## The formation energy and band gap of crystals that contain rubidium, as calculated

The table below gives the formation energy and band gap of 10 crystals that contain rubidium, as calculated with r2SCAN in GPAW 26.7.0. The mean atomic mass in the table was not calculated but follows from the formula of each crystal.

```
crystal             mean atomic mass (u)  formation energy (eV/atom)  band gap (eV)
Rb3Bi (P6_3/mmc)                     116                     -0.3876            0.0
RbIrS2 (R-3m)                         85                     -0.5317            0.0
RbCuAgBr4 (P4/nmm)                    82                     -0.8445            0.0
CsRbPt3S4 (Cmcm)                     104                     -0.8943            1.7
RbCuO (I4/mmm)                        55                     -1.0428            1.5
Rb2Sr8Si3S5 (Fmm2)                    62                     -1.1492            0.0
Rb2CdSeSO6 (R-3m)                     45                     -1.5225            3.9
Rb2TaBr6 (Fm-3m)                      92                     -1.6219            0.0
RbKNaInCl6 (F-43m)                    48                     -1.9090            3.8
Rb4SiO4 (P-1)                         48                     -2.1219            3.2
```

For the 3 crystals that contain oxygen, the mean band gap is 2.9 eV. For the remaining ones, it is 0.8 eV. Where the band gap is larger, the mean atomic mass is mostly lower. An exception is seen with CsRbPt3S4 and Rb2Sr8Si3S5: CsRbPt3S4 has the larger band gap (1.7 eV against 0.0 eV), yet its mean atomic mass (104 u) is higher than that of Rb2Sr8Si3S5 (62 u).